# A computational survey of effective electron mass, density and maximum zone-centre phonon frequency without LO shift in crystals that contain oxygen

The effective electron mass, density and maximum zone-centre phonon frequency without LO shift of 8 crystals that contain oxygen were determined by r2SCAN+D3(BJ)-ATM calculations in the unnamed plane-wave code and are presented below.

| crystal | structure | electron mass (mₑ) | density (g/cm³) | max. phonon at Γ, no LO shift (cm⁻¹) |
|---|---|---|---|---|
| LaAgSeO | P3m1 | 0.180 | 6.069 | 294.51 |
| ZnO | wurtzite | 0.192 | 5.760 | 550.41 |
| ScInO3 | R3c | 0.405 | 5.677 | 642.83 |
| TeSeO6 | R-3 | 0.489 | 6.065 | 800.14 |
| K2TaBiO6 | Fm-3m | 0.274 | 6.984 | 848.46 |
| Ti2SiGeO8 | I-4m2 | 3.602 | 4.479 | 986.86 |
| LuTaSi2O8 | I-4m2 | 2.011 | 6.952 | 1077.92 |
| Ca2AsH3O6 | P-62m | 0.578 | 3.279 | 3870.16 |

Among the crystals considered, Ti2SiGeO8 has the largest effective electron mass (3.602 mₑ), while LaAgSeO has the smallest (0.180 mₑ). The maximum zone-centre phonon frequency without LO shift generally follows the effective electron mass, being higher in crystals whose effective electron mass is larger. One departure from the trend concerns Ti2SiGeO8 and Ca2AsH3O6: the effective electron mass of Ti2SiGeO8 is larger (3.602 mₑ versus 0.578 mₑ), yet its maximum zone-centre phonon frequency without LO shift (986.86 cm⁻¹) is lower than that of Ca2AsH3O6 (3870.16 cm⁻¹).